## Calculated change in volume per atom and distance to the site's neighbours of phosphorus-doped crystals

For 8 phosphorus-doped crystals, I calculated the change in volume per atom and distance to the site's neighbours with MACE-MPA-0, using MACE 0.3.16. The values are collected below.

| crystal | crystal structure | defect | change in volume (%) | mean distance to neighbours (Å) |
|---|---|---|---|---|
| SiC | P6_3mc | P-doped, cell of 32 atoms | 3.3 | 2.1527 |
| Sc2Ge2O7 | C2/m | P-doped, cell of 33 atoms | 3.8 | 2.1691 |
| NbN | WC type | P-doped, −0.5% biaxial strain in the (0001) plane, cell of 54 atoms | 1.0 | 2.3525 |
| Hf4C3N | R-3m | P-doped, cell of 32 atoms | 2.2 | 2.4379 |
| ZnGeO3 | R3c | P-doped, cell of 40 atoms | 4.7 | 2.2248 |
| Ge | P6_3/mmc | P-doped, cell of 36 atoms | -0.8 | 2.4246 |
| CaSe | rock salt | P-doped, cell of 32 atoms | 1.3 | 2.8833 |
| SrHfB2C2 | P-3m1 | P-doped, cell of 24 atoms | 5.3 | 1.9386 |

The distance to the site's neighbours and the change in volume per atom broadly move in opposite directions. Crystals with a larger distance to the site's neighbours mostly have a smaller change in volume per atom. Compare P-doped Hf4C3N with P-doped NbN. The distance to the site's neighbours is 2.4379 Å for P-doped Hf4C3N and 2.3525 Å for P-doped NbN, so it is larger for P-doped Hf4C3N, yet the change in volume per atom of P-doped Hf4C3N, 2.2 %, is larger than the 1.0 % of P-doped NbN. Likewise, P-doped ZnGeO3 has a larger distance to the site's neighbours than P-doped SiC (2.2248 Å compared with 2.1527 Å), while the change in volume per atom of P-doped ZnGeO3, 4.7 %, is larger than the 3.3 % found for P-doped SiC. P-doped Hf4C3N and P-doped Ge have nearly the same distance to the site's neighbours (2.4379 Å and 2.4246 Å), but clearly different changes in volume per atom (2.2 % and -0.8 %). Of the crystals listed, P-doped CaSe has the largest distance to the site's neighbours, at 2.8833 Å, while P-doped SrHfB2C2 has the smallest, at 1.9386 Å.